## Calculated electron affinity and minimum direct gap for films with (10-10) faces

Calculations with HSE06@PBE in GPAW 26.7.0 gave the electron affinity and minimum direct gap of the 12 films with (10-10) faces listed here. Structural relaxation had been carried out earlier with a different method, PBE.

\begin{tabular}{lrrrr}
\hline
crystal & crystal structure & film & electron affinity (eV) & minimum direct gap (eV) \\
\hline
SiSnC2(10-10) & P6\_3mc & 5.8 Å & 4.02 & 1.084 \\
HgTe(10-10) & P3\_121 & 6.8 Å & 3.97 & 1.273 \\
LiMgP(10-10) & P-62m & 22.7 Å & 3.23 & 1.391 \\
InP(10-10) & wurtzite & 14.6 Å & 4.11 & 1.425 \\
MgCdSe2(10-10) & P6\_3mc & 7.5 Å & 4.17 & 2.237 \\
AlInS3(10-10) & R-3 & 7.3 Å & 4.69 & 2.426 \\
CsInI2(10-10) & P-3m1 & 9.0 Å & 2.40 & 3.322 \\
Li3Al2GaO6(10-10) & P31m & 9.3 Å & 3.53 & 3.698 \\
AlN(10-10) & wurtzite & 16.3 Å & 2.59 & 4.091 \\
SiC(10-10) & wurtzite & 8.0 Å, H-capped & 1.58 & 4.184 \\
LiCl(10-10) & – & 14 Å, Cl at the surface & 1.48 & 7.058 \\
Rb2SnF6(10-10) & P-3m1 & 10.7 Å & 1.66 & 7.670 \\
\hline
\end{tabular}

Crystals with a larger electron affinity tended to have a smaller minimum direct gap. Not every crystal followed this tendency. AlInS3(10-10), with an electron affinity of 4.69 eV, had a larger electron affinity than HgTe(10-10) (3.97 eV), yet its minimum direct gap of 2.426 eV was larger than the 1.273 eV of HgTe(10-10). The electron affinity ranged from 1.48 eV for LiCl(10-10) to 4.69 eV for AlInS3(10-10).